Minimum direct gaps across a set of crystals of three elements

The workflow computed minimum direct gaps for 8 crystals of three elements. It used HSE06 as the method and VASP 6.6.1 as the program. The results are collected in the following table. The crystal structures were relaxed beforehand with PBEsol. Unlike the other values, the mean atomic mass requires no calculation. The formula determines it.

```
crystal           minimum direct gap (eV)  mean atomic mass (u)
GaInSb2 (P3m1)                      0.172                107.02
Cd2AsI (R3m)                        0.519                106.66
CsNbS3 (Amm2)                       2.426                 64.40
NaLi5Bi2 (P3m1)                     1.067                 59.46
YInN2 (R-3m)                        3.086                 57.94
ScIn3O6 (Cm)                        3.499                 48.54
Ti2Ag5F13 (C2/m)                    3.575                 44.10
Al2GaN3 (Immm)                      4.230                 27.62
```

In this table, a larger minimum direct gap tends to go with a lower mean atomic mass. The tendency has exceptions. CsNbS3 and NaLi5Bi2 are an example of an exception. Although the minimum direct gap of CsNbS3 is larger, at 2.426 eV against 1.067 eV, its mean atomic mass is higher, at 64.40 u against 59.46 u. The minimum direct gap is largest for Al2GaN3 (4.230 eV) and smallest for GaInSb2 (0.172 eV).